For 16 crystals of space group Fm-3m, this entry gives density and shear modulus as obtained from PBE calculations in VASP.

```
crystal	density (g/cm³)	shear modulus (GPa)
Na3Li	0.977	3.2
Mg7V	2.124	14.8
Li3Ge	2.554	23.3
K2ReCl6	3.107	6.2
K2WCl6	3.163	6.0
Na2NiF6	3.196	13.8
Li3Sb	3.369	26.0
Rb2WCl6	3.552	5.3
Cs2WCl6	3.751	4.3
Ba2MgTeO6	6.272	70.5
Sr2TiPbO6	6.306	67.8
Ba2TaBiO6	7.702	51.5
FeCo3	8.593	69.7
Cu6PdPt	10.968	51.2
Ta3W	17.113	75.6
TaW3	18.373	121.0
```

Between Na3Li, at 3.2 GPa, and TaW3, at 121.0 GPa, lie all other shear moduli of the table. In most cases, a crystal whose density is higher also has a higher shear modulus. Cs2WCl6 runs against this tendency: its density of 3.751 g/cm³ is higher than that of Li3Ge (2.554 g/cm³), yet its shear modulus, 4.3 GPa, is lower than the 23.3 GPa of Li3Ge.

With PBE, volumes tend to come out slightly above measured values, and densities slightly below.